### Density, volume per atom and formation energy of crystals of space group P-43m that contain silicon

This table holds calculated density, volume per atom and formation energy for 12 crystals of space group P-43m that contain silicon. The method is PBEsol, and the program is the unnamed code. The mean atomic mass is not a calculated result. It follows from the formula.

<table>
<tr><th>crystal</th><th>density (g/cm³)</th><th>volume per atom (Å³)</th><th>formation energy (eV/atom)</th><th>mean atomic mass (u)</th></tr>
<tr><td>Pt4Si3Ge5</td><td>9.9</td><td>17.228</td><td>-0.3869</td><td>102</td></tr>
<tr><td>Ti4Pt4SiGe3</td><td>9.8</td><td>17.113</td><td>-0.9204</td><td>101</td></tr>
<tr><td>MgZn7Si4</td><td>4.9</td><td>16.910</td><td>0.0927</td><td>50</td></tr>
<tr><td>Fe7RhRe4Si4</td><td>11.7</td><td>11.965</td><td>-0.0820</td><td>84</td></tr>
<tr><td>Si5Sn3</td><td>4.1</td><td>25.022</td><td>0.1346</td><td>62</td></tr>
<tr><td>Ti4Pt4Si3Ge</td><td>9.3</td><td>16.773</td><td>-0.9641</td><td>94</td></tr>
<tr><td>Si3Sn5</td><td>4.9</td><td>28.797</td><td>0.1313</td><td>85</td></tr>
<tr><td>V4Fe7RhSi4</td><td>7.6</td><td>11.066</td><td>-0.5505</td><td>51</td></tr>
<tr><td>Si3Ge4Sn</td><td>4.5</td><td>22.895</td><td>0.0551</td><td>62</td></tr>
<tr><td>Mn4FeRh7Si4</td><td>9.1</td><td>12.632</td><td>-0.5503</td><td>69</td></tr>
<tr><td>Pt4Si5Ge3</td><td>9.4</td><td>16.684</td><td>-0.4266</td><td>95</td></tr>
<tr><td>Si5Ge3</td><td>3.6</td><td>20.938</td><td>0.0124</td><td>45</td></tr>
</table>

The volume per atom ranges from 11.066 Å³ for V4Fe7RhSi4 up to 28.797 Å³ for Si3Sn5. Crystals with a higher formation energy mostly have a larger volume per atom too. Compare Fe7RhRe4Si4 and Ti4Pt4SiGe3. The formation energy of Fe7RhRe4Si4 is higher, -0.0820 eV/atom against -0.9204 eV/atom, but its volume per atom is smaller: 11.965 Å³ against 17.113 Å³. Mean volume per atom: 25.571 Å³ for the 3 crystals that contain tin, 15.701 Å³ for all others.